## Table of elastic constant C44, longitudinal speed of sound, shear modulus and maximum zone-centre phonon frequency without LO shift, crystals of four elements

Calculation setup: PET-OMat-S, code UPET. The table gives elastic constant C44, longitudinal speed of sound, shear modulus and maximum zone-centre phonon frequency without LO shift for 20 crystals of four elements.

<table>
<tr><th>crystal</th><th>structure</th><th>C44 (GPa)</th><th>longitudinal speed of sound (km/s)</th><th>shear modulus (GPa)</th><th>max. phonon at Γ, no LO shift (cm⁻¹)</th></tr>
<tr><td>GaCu2BiSe4</td><td>I-4</td><td>6</td><td>3.35</td><td>10</td><td>210</td></tr>
<tr><td>Zn2NiAuGe2</td><td>R3m</td><td>19</td><td>3.69</td><td>18</td><td>250</td></tr>
<tr><td>Y4MgScRu2</td><td>R-3m</td><td>12</td><td>3.84</td><td>11</td><td>251</td></tr>
<tr><td>LaMnCoGe2</td><td>I-4m2</td><td>62</td><td>4.67</td><td>50</td><td>270</td></tr>
<tr><td>ScZn2CuSe4</td><td>I-42m</td><td>24</td><td>4.11</td><td>18</td><td>272</td></tr>
<tr><td>Cu2AuAsS4</td><td>P-42m</td><td>26</td><td>4.19</td><td>19</td><td>303</td></tr>
<tr><td>TaAlRhRu</td><td>P4mm</td><td>90</td><td>5.15</td><td>72</td><td>330</td></tr>
<tr><td>CaCoNiSi2</td><td>I-4m2</td><td>78</td><td>6.24</td><td>59</td><td>360</td></tr>
<tr><td>CoNiPtSi3</td><td>R3m</td><td>47</td><td>4.65</td><td>17</td><td>380</td></tr>
<tr><td>CaLi4MgSi2</td><td>R3m</td><td>19</td><td>6.02</td><td>21</td><td>409</td></tr>
<tr><td>Cs2NaCoF6</td><td>Fm-3m</td><td>23</td><td>3.56</td><td>16</td><td>454</td></tr>
<tr><td>Na2BeSnS4</td><td>I-4</td><td>24</td><td>4.53</td><td>15</td><td>508</td></tr>
<tr><td>Zr2NbCN2</td><td>P-3m1</td><td>176</td><td>7.84</td><td>149</td><td>584</td></tr>
<tr><td>ZrCrCN</td><td>P4/mmm</td><td>118</td><td>7.87</td><td>133</td><td>598</td></tr>
<tr><td>YSc3InN5</td><td>R3m</td><td>100</td><td>7.77</td><td>113</td><td>607</td></tr>
<tr><td>TiNb2MoN4</td><td>P3m1</td><td>202</td><td>8.62</td><td>199</td><td>611</td></tr>
<tr><td>Nb3WMo2C3</td><td>P3m1</td><td>90</td><td>6.44</td><td>116</td><td>639</td></tr>
<tr><td>Hf2MnZnO6</td><td>R3</td><td>29</td><td>5.11</td><td>44</td><td>642</td></tr>
<tr><td>ZrTi2CN2</td><td>I4mm</td><td>145</td><td>8.86</td><td>159</td><td>643</td></tr>
<tr><td>Li12WMoN8</td><td>P-4m2</td><td>69</td><td>7.05</td><td>73</td><td>891</td></tr>
</table>

Longitudinal speed of sound ranges from 3.35 km/s for GaCu2BiSe4 to 8.86 km/s for ZrTi2CN2. Crystals with a higher shear modulus tend to have a higher longitudinal speed of sound as well, though not without exceptions.

Zn2NiAuGe2 goes against this: its shear modulus is higher than that of Na2BeSnS4 (18 GPa against 15 GPa), yet its longitudinal speed of sound is lower (3.69 km/s against 4.53 km/s). Another case of this kind concerns LaMnCoGe2 and CaLi4MgSi2. Of the two, LaMnCoGe2 has the higher shear modulus, 50 GPa as opposed to 21 GPa, whereas its longitudinal speed of sound is lower: 4.67 km/s against 6.02 km/s for CaLi4MgSi2.